### Ionisation energy, electron affinity and band gap of films that contain oxygen

Below are 15 films that contain oxygen with their ionisation energy, electron affinity and band gap. Each value was calculated in GPAW with LDA. The structures used here come from an earlier relaxation with HSE06.

```json
[
  {"crystal": "CaAl2O4(010)", "crystal structure": "P2_1/m", "film": "9.4 Å", "ionisation energy (eV)": 5.70, "electron affinity (eV)": 1.670, "band gap (eV)": 4.0},
  {"crystal": "GaSiO3(10-11)", "crystal structure": "P-31m", "film": "10.1 Å", "ionisation energy (eV)": 7.18, "electron affinity (eV)": 4.069, "band gap (eV)": 3.1},
  {"crystal": "ZnMoO4(001)", "crystal structure": "P2/c", "film": "9.7 Å", "ionisation energy (eV)": 8.09, "electron affinity (eV)": 5.200, "band gap (eV)": 2.9},
  {"crystal": "Li2O(311)", "crystal structure": "antifluorite", "film": "9.7 Å", "ionisation energy (eV)": 4.51, "electron affinity (eV)": 1.758, "band gap (eV)": 2.8},
  {"crystal": "TeO2(100)", "crystal structure": "P2_12_12_1", "film": "10.7 Å", "ionisation energy (eV)": 6.92, "electron affinity (eV)": 4.193, "band gap (eV)": 2.7},
  {"crystal": "NbGaO4(001)", "crystal structure": "P2/c", "film": "12.4 Å", "ionisation energy (eV)": 7.16, "electron affinity (eV)": 4.505, "band gap (eV)": 2.7},
  {"crystal": "BiVO4(100)", "crystal structure": "I4_1/amd", "film": "11.0 Å", "ionisation energy (eV)": 7.72, "electron affinity (eV)": 5.224, "band gap (eV)": 2.5},
  {"crystal": "TiO2(101)", "crystal structure": "I4_1/amd", "film": "14.0 Å", "ionisation energy (eV)": 7.73, "electron affinity (eV)": 5.350, "band gap (eV)": 2.4},
  {"crystal": "Sr2SnO4(110)", "crystal structure": "Cmce", "film": "13.0 Å", "ionisation energy (eV)": 5.57, "electron affinity (eV)": 3.200, "band gap (eV)": 2.4},
  {"crystal": "SrGeTeO6(11-20)", "crystal structure": "P312", "film": "10.2 Å", "ionisation energy (eV)": 7.09, "electron affinity (eV)": 5.254, "band gap (eV)": 1.8},
  {"crystal": "MgVO3(110)", "crystal structure": "Cmcm", "film": "4.7 Å", "ionisation energy (eV)": 4.77, "electron affinity (eV)": 3.853, "band gap (eV)": 0.9},
  {"crystal": "SnO2(101)", "crystal structure": "rutile", "film": "5.3 Å", "ionisation energy (eV)": 7.36, "electron affinity (eV)": 6.613, "band gap (eV)": 0.7},
  {"crystal": "AlWO4(110)", "crystal structure": "C2/m", "film": "14.5 Å", "ionisation energy (eV)": 5.70, "electron affinity (eV)": 4.974, "band gap (eV)": 0.7},
  {"crystal": "Bi2SO2(001)", "crystal structure": "Pnnm", "film": "9.5 Å", "ionisation energy (eV)": 4.73, "electron affinity (eV)": 4.409, "band gap (eV)": 0.3},
  {"crystal": "Ba3ZnN2O(110)", "crystal structure": "P4/mmm", "film": "14.4 Å", "ionisation energy (eV)": 2.70, "electron affinity (eV)": 2.471, "band gap (eV)": 0.2}
]
```

As a rule of thumb, a larger electron affinity comes with a higher ionisation energy in this table. Some crystals do not follow it. The trend does not hold for AlWO4(110) and GaSiO3(10-11). Electron affinity: 4.974 eV for AlWO4(110), 4.069 eV for GaSiO3(10-11). Ionisation energy: 5.70 eV for AlWO4(110), 7.18 eV for GaSiO3(10-11). So AlWO4(110) has the larger electron affinity, but its ionisation energy is lower.